Crystals of four elements: formation energy, volume per atom, bulk modulus and shear modulus

We ran SevenNet-0 calculations in SevenNet for 12 crystals of four elements, and the table gives their formation energy, volume per atom, bulk modulus and shear modulus.

| crystal | structure | formation energy (eV/atom) | volume per atom (Å³) | bulk modulus (GPa) | shear modulus (GPa) |
|---|---|---|---|---|---|
| Sc2AlGaO6 | P-6m2 | -3.0182 | 10.97 | 182 | 85.88 |
| Al5CoNi3Cu | P4mm | -0.5830 | 12.26 | 147 | 35.31 |
| MnCoNiPd | Pmm2 | 0.0286 | 12.61 | 98 | 42.35 |
| Ti4Ga2FeCo5 | Amm2 | -0.4489 | 12.99 | 171 | 43.55 |
| LaYTa2O8 | C2 | -3.2847 | 13.37 | 133 | 55.65 |
| FeNi3Pd3Pt | P-4m2 | -0.0339 | 13.44 | 189 | 30.45 |
| Na2CuSi2O6 | P2_1/c | -2.1563 | 13.46 | 40 | 20.31 |
| SiSbAsO7 | P6_3 | -1.5356 | 14.42 | 58 | 28.89 |
| ErMnCoSi2 | I-4m2 | -0.7411 | 15.01 | 136 | 51.87 |
| SrLa2SnO6 | P2_1/c | -2.7353 | 16.06 | 83 | 40.15 |
| Al2In3As4P | Imm2 | -0.3355 | 26.29 | 54 | 23.36 |
| AlGaInSb3 | P1 | -0.0224 | 28.03 | 35 | 13.42 |

Crystals with a higher bulk modulus mostly have a smaller volume per atom. The tendency does not hold for FeNi3Pd3Pt and Al5CoNi3Cu. The bulk modulus of FeNi3Pd3Pt is higher, at 189 GPa against 147 GPa, but its volume per atom is larger: 13.44 Å³ against 12.26 Å³. SrLa2SnO6 and Na2CuSi2O6 also go against the tendency. The bulk modulus of SrLa2SnO6 is higher, at 83 GPa compared with 40 GPa for Na2CuSi2O6, but its volume per atom is larger, with 16.06 Å³ against 13.46 Å³. Calculations like these leave open whether every crystal can be made, and a few of them exist only on paper.